Volume per atom and density across crystals of three elements

Here we turn to 12 crystals of three elements. Their volume per atom and density, as calculated with SevenNet-l3i5+D3(BJ) in SevenNet 0.13.0, are listed in the table that follows. The mean atomic mass listed in the table follows from the formula of each crystal and does not depend on the calculations.

| crystal | structure | mean atomic mass (u) | volume per atom (Å³) | density (g/cm³) |
|---|---|---|---|---|
| GeSn3O8 | Immm | 46 | 11.71 | 6.6 |
| GdScO3 | Pnma | 50 | 12.51 | 6.6 |
| BaTiO3 | cubic perovskite | 47 | 12.88 | 6.0 |
| ZrTiO4 | I-4m2 | 34 | 13.11 | 4.3 |
| In3SbO6 | R3 | 56 | 13.48 | 6.9 |
| Mo2Se3S | P2_1/m | 77 | 19.42 | 6.6 |
| Mo4Se7S | R3m | 81 | 19.52 | 6.9 |
| WMoSe4 | P2_1/m | 99 | 20.50 | 8.0 |
| YNiSb | half-Heusler | 90 | 20.73 | 7.2 |
| In3SbAs2 | P3m1 | 103 | 30.75 | 5.5 |
| AgInTe2 | I-42d | 119 | 33.43 | 5.9 |
| Sr2I3Br | P3m1 | 106 | 41.97 | 4.2 |

The volume per atom ranges from 11.71 Å³ for GeSn3O8 up to 41.97 Å³ for Sr2I3Br. The table suggests that the volume per atom generally follows the mean atomic mass: crystals whose mean atomic mass is higher mostly have a volume per atom that is larger too. Looking closely, GdScO3 and ZrTiO4 do not fit the pattern. The mean atomic mass is 50 u for GdScO3 and 34 u for ZrTiO4, while the volume per atom is 12.51 Å³ for GdScO3 and 13.11 Å³ for ZrTiO4, so the volume per atom of GdScO3 is smaller. Averaging over the 5 crystals that contain oxygen, we obtain a volume per atom of 12.74 Å³, whereas the rest of the table gives 26.62 Å³.